## Computed effective hole mass and basal-plane thermal expansion coefficient at 300 K for crystals of space group P3m1

For 7 crystals of space group P3m1 I calculated effective hole mass and basal-plane thermal expansion coefficient at 300 K with PBEsol. The runs were done in VASP, and the results are in the table.

| crystal | hole mass (mₑ) | basal-plane thermal expansion coefficient at 300 K (×10⁻⁶/K) |
|---|---|---|
| GaBPN | 0.392 | 4 |
| Zn2CdTeSe2 | 0.172 | 7 |
| Ga2AsP | 0.154 | 5 |
| Al2GaAs3 | 0.185 | 4 |
| BaAlGeH | 0.610 | 9 |
| GaInN2 | 0.140 | 5 |
| MgHgS2 | 0.300 | 3 |

Effective hole mass and basal-plane thermal expansion coefficient at 300 K show no clear relation in this table. Of all entries, BaAlGeH has the largest effective hole mass, at 0.610 mₑ. GaInN2 has the smallest, at 0.140 mₑ.